Band gap, effective hole mass and density of crystals that contain oxygen

The table lists band gap, effective hole mass and density for 14 crystals that contain oxygen. We compute every value with PBEsol, running VASP 6.6.1.

```
crystal	band gap (eV)	hole mass (mₑ)	density (g/cm³)
ZrTiPb2O6 (P4/mcc)	2.04	0.465	8.286
Ta2NbTl3B2O12 (Amm2)	1.99	1.078	7.957
MgPbO2 (Amm2)	0.71	0.719	7.735
HfTiW2N4O4 (Cm)	0.94	1.779	7.527
BaFe2SnO6 (R3)	0.42	1.771	6.348
LaYO3 (C2/m)	3.91	1.918	6.237
PbSeO4 (C2/c)	3.30	0.621	6.223
CdAl2O4 (Cmcm)	2.64	1.465	5.739
Zr3TiO8 (I-42m)	3.38	1.587	5.694
LuPO4 (P6_222)	5.33	4.441	5.483
RbLiNb2O6 (R32)	1.74	1.894	5.050
MgNb2O6 (P-42_1m)	2.56	2.197	4.922
Sc2TiN2O2 (P-6m2)	0.35	0.413	4.036
LiO (P-62m)	1.89	1.440	2.365
```

The density runs from 2.365 g/cm³ for LiO up to 8.286 g/cm³ for ZrTiPb2O6. Knowing the density of a crystal here tells us little about its effective hole mass. Averaging the density over the 3 crystals that contain lead gives 7.415 g/cm³. Over the remaining crystals it gives 5.578 g/cm³.